Calculations with PET-MAD-S 1.6 in UPET were carried out for 9 crystals of space group P31m, and the resulting volume per atom and longitudinal speed of sound are collected below.

| crystal | volume per atom (Å³) | longitudinal speed of sound (km/s) |
|---|---|---|
| Ga2InCu3Se3S3 | 21.34 | 4.4 |
| Al3Ga2InSb6 | 30.14 | 4.2 |
| Al5GaSb6 | 29.44 | 4.5 |
| In5BN6 | 13.39 | 6.2 |
| Sc2AlIn3N6 | 14.23 | 6.5 |
| Al5GaAs6 | 22.93 | 5.5 |
| Al5GaP6 | 20.54 | 7.4 |
| Al5GaN6 | 10.58 | 9.7 |
| Al2Ga3InN6 | 11.63 | 7.7 |

On the whole, the longitudinal speed of sound is lower where the volume per atom is larger, although the tendency is not strict. One departure from this is found for Al5GaP6 compared with In5BN6. The volume per atom is larger for Al5GaP6 (20.54 Å³ against 13.39 Å³), but the longitudinal speed of sound is higher (7.4 km/s against 6.2 km/s). Values of the longitudinal speed of sound range from 4.2 km/s for Al3Ga2InSb6 to 9.7 km/s for Al5GaN6. A mean longitudinal speed of sound of 7.5 km/s is obtained for the 4 crystals that contain nitrogen, compared with 5.2 km/s for the rest.